Using revTPSS in VASP, we calculated the densities of states at the Fermi level of 7 crystals that contain vanadium, and the results are collected in the table below. The crystal structures had already been relaxed with PBE before these calculations were made. The mean atomic mass needs no calculation of this kind, as it follows from the formula alone.

```
crystal    structure  DOS at the Fermi level (states/eV per atom)  mean atomic mass (u)
VWO4            Cmmm                                         0.30                    50
VWSe4           Cmmm                                         0.79                    92
ZrV2     cubic Laves                                         2.07                    64
V5CN4           I4/m                                         0.75                    32
HfV2     cubic Laves                                         2.49                    93
TaV2     cubic Laves                                         1.89                    94
VWS4            Cmmm                                         0.76                    61
```

No crystal in the table has a density of states at the Fermi level above that of HfV2, which comes to 2.49 states/eV per atom, and none falls below that of VWO4, at 0.30 states/eV per atom. As a loose trend, the density of states at the Fermi level is higher in those crystals whose mean atomic mass is higher.

One pair that breaks the pattern is VWO4 and V5CN4. Although VWO4 has a higher mean atomic mass (50 u, compared with 32 u for V5CN4), its density of states at the Fermi level is lower (0.30 states/eV per atom, compared with 0.75 states/eV per atom). Among the 3 crystals that contain tungsten, the mean density of states at the Fermi level comes to 0.62 states/eV per atom, whereas the other crystals average 1.80 states/eV per atom.